This table collects calculated density, density of states near the Fermi level and volume per atom for 9 crystals that contain tantalum, obtained with LDA in VASP. The mean atomic mass is not a calculated result but follows from the formula. Volumes from LDA are usually slightly smaller than measured ones, which makes the densities slightly too high.

| crystal | structure | mean atomic mass (u) | density (g/cm³) | DOS within 0.2 eV of the Fermi level (states/eV per atom) | volume per atom (Å³) |
|---|---|---|---|---|---|
| TaAl | Cmmm | 104 | 10.75 | 0.4 | 16.053 |
| Ta3AgPtW3 | Pmmm | 175 | 18.08 | 0.8 | 16.044 |
| Ti2TaAl3 | P4/mmm | 60 | 6.35 | 0.7 | 15.582 |
| TiTaAl6 | P4/mmm | 49 | 5.31 | 0.3 | 15.260 |
| TiTaSi2 | Cmmm | 71 | 8.08 | 0.5 | 14.637 |
| Ta2Co5Ir | Amm2 | 106 | 14.78 | 0.9 | 11.918 |
| HfTa2C3 | I4/mmm | 96 | 14.29 | 0.3 | 11.162 |
| TaNbCN | P3m1 | 75 | 11.43 | 0.5 | 10.893 |
| TaNb3C4 | Pm-3m | 63 | 9.71 | 0.3 | 10.853 |

The density ranges from 5.31 g/cm³ for TiTaAl6 to 18.08 g/cm³ for Ta3AgPtW3. Crystals with a higher mean atomic mass mostly have a higher density as well, though not without exception. Against this tendency, TaAl combines a higher mean atomic mass than HfTa2C3 (104 u against 96 u) with a density that is lower (10.75 g/cm³ against 14.29 g/cm³). The atoms of TaAl take up more room than those of HfTa2C3, with 16.053 Å³ against 11.162 Å³ per atom. That is why it is less dense despite its heavier atoms, since density is mean atomic mass over volume per atom. The 3 crystals that contain titanium have a mean density of 6.58 g/cm³, the others a mean of 13.17 g/cm³.